GPAW calculations with GLLB-SC give the effective electron mass and band gap of the 9 crystals that contain tin listed here. The underlying crystal structures were obtained by relaxation with PBEsol. The mean atomic mass is not a calculated result but follows from the formula.

```
crystal      structure  mean atomic mass (u)  electron mass (mₑ)  band gap (eV)
CdHgSnSe4          I-4                   107                0.09           1.05
HfSn3Se2S6          Cm                    74                0.40           1.17
SnS2              I4/m                    61                0.21           1.34
ZrSnS4             I-4                    56                0.66           2.82
Si3Ge2SnN8        C2/m                    33                0.36           2.86
HfSi3GeSnN8         Pm                    40                0.40           3.54
Cs4TiSnCl12     P4/mmm                    62                4.66           4.12
ZnSn2F6           Immm                    46                0.61           5.01
Si2SnO6           C222                    30                0.70           6.40
```

- The effective electron mass is largest for Cs4TiSnCl12, at 4.66 mₑ, and smallest for CdHgSnSe4, at 0.09 mₑ.
- Effective electron mass and band gap tend to increase together across the table.
- An exception is ZrSnS4: its effective electron mass is larger than that of HfSi3GeSnN8 (0.66 mₑ against 0.40 mₑ), yet its band gap is smaller (2.82 eV against 3.54 eV).

These calculations leave open whether all crystals can be made, and some are known only on paper.